**Density, density of states near the Fermi level and mean nearest-neighbour distance of crystals that contain cadmium**

The table below lists the density, density of states near the Fermi level and mean nearest-neighbour distance of 13 crystals that contain cadmium, calculated with WC in GPAW 26.7.0.

```json
[
  {"crystal": "GaCd3N (Pm-3m)", "density (g/cm³)": 7.4, "DOS within 0.2 eV of the Fermi level (states/eV per atom)": 0.59, "mean nearest-neighbour distance (Å)": 2.46},
  {"crystal": "Na3Cd (Fm-3m)", "density (g/cm³)": 2.6, "DOS within 0.2 eV of the Fermi level (states/eV per atom)": 0.45, "mean nearest-neighbour distance (Å)": 3.34},
  {"crystal": "CdTe (rock salt)", "density (g/cm³)": 7.4, "DOS within 0.2 eV of the Fermi level (states/eV per atom)": 0.44, "mean nearest-neighbour distance (Å)": 2.99},
  {"crystal": "Cd3Te2Se (I4/mmm)", "density (g/cm³)": 7.3, "DOS within 0.2 eV of the Fermi level (states/eV per atom)": 0.38, "mean nearest-neighbour distance (Å)": 2.86},
  {"crystal": "Cd2Rh (P4/mmm)", "density (g/cm³)": 8.9, "DOS within 0.2 eV of the Fermi level (states/eV per atom)": 0.36, "mean nearest-neighbour distance (Å)": 2.71},
  {"crystal": "ZrCdCu2 (Heusler)", "density (g/cm³)": 8.7, "DOS within 0.2 eV of the Fermi level (states/eV per atom)": 0.34, "mean nearest-neighbour distance (Å)": 2.73},
  {"crystal": "CdSe (rock salt)", "density (g/cm³)": 7.1, "DOS within 0.2 eV of the Fermi level (states/eV per atom)": 0.32, "mean nearest-neighbour distance (Å)": 2.81},
  {"crystal": "CdO (CsCl type)", "density (g/cm³)": 8.9, "DOS within 0.2 eV of the Fermi level (states/eV per atom)": 0.29, "mean nearest-neighbour distance (Å)": 2.50},
  {"crystal": "CdAg (CsCl type)", "density (g/cm³)": 10.1, "DOS within 0.2 eV of the Fermi level (states/eV per atom)": 0.25, "mean nearest-neighbour distance (Å)": 2.87},
  {"crystal": "CdO (rock salt)", "density (g/cm³)": 8.3, "DOS within 0.2 eV of the Fermi level (states/eV per atom)": 0.24, "mean nearest-neighbour distance (Å)": 2.34},
  {"crystal": "Cd2BiCl (R3m)", "density (g/cm³)": 5.8, "DOS within 0.2 eV of the Fermi level (states/eV per atom)": 0.21, "mean nearest-neighbour distance (Å)": 2.79},
  {"crystal": "Be2CdGe2 (P4/nmm)", "density (g/cm³)": 5.9, "DOS within 0.2 eV of the Fermi level (states/eV per atom)": 0.21, "mean nearest-neighbour distance (Å)": 2.46},
  {"crystal": "CsCdSb (P4/nmm)", "density (g/cm³)": 5.7, "DOS within 0.2 eV of the Fermi level (states/eV per atom)": 0.10, "mean nearest-neighbour distance (Å)": 3.21}
]
```

The density of states near the Fermi level and the mean nearest-neighbour distance do not appear to be related in any clear way for these crystals.